**Crystals that contain oxygen: calculated band gaps**

For 13 crystals that contain oxygen, we calculated the band gaps using PBEsol as implemented in GPAW, and the results are collected here. The mean atomic mass is set by the formula, not by the calculations.

```
crystal	mean atomic mass (u)	band gap (eV)
TaPb2BiO6 (C2/m)	90.03	1.578
NbSnPb2O6 (P4/mmm)	72.20	0.000
MgHfO3 (R3c)	50.16	5.129
HfTiO4 (I4_1md)	48.39	2.383
PbH2O2 (Cm)	48.24	2.284
La2TiNiO6 (Fm-3m)	48.04	0.809
BaCaZrNbO6 (F-43m)	45.75	0.000
GePbH2O4 (I-42d)	43.23	3.812
MgGe2SnO7 (C2)	36.39	2.607
CaHgC2O6 (R-3)	36.07	2.176
HfTi2SiO8 (Pmm2)	35.86	1.660
MgFeO2 (P4/mmm)	28.04	0.000
TiSi3O8 (P3m1)	21.68	4.301
```

No clear trend links the mean atomic mass to the band gap within this table.

The calculations say nothing about whether each of these crystals can be made, and a few are so far only on paper.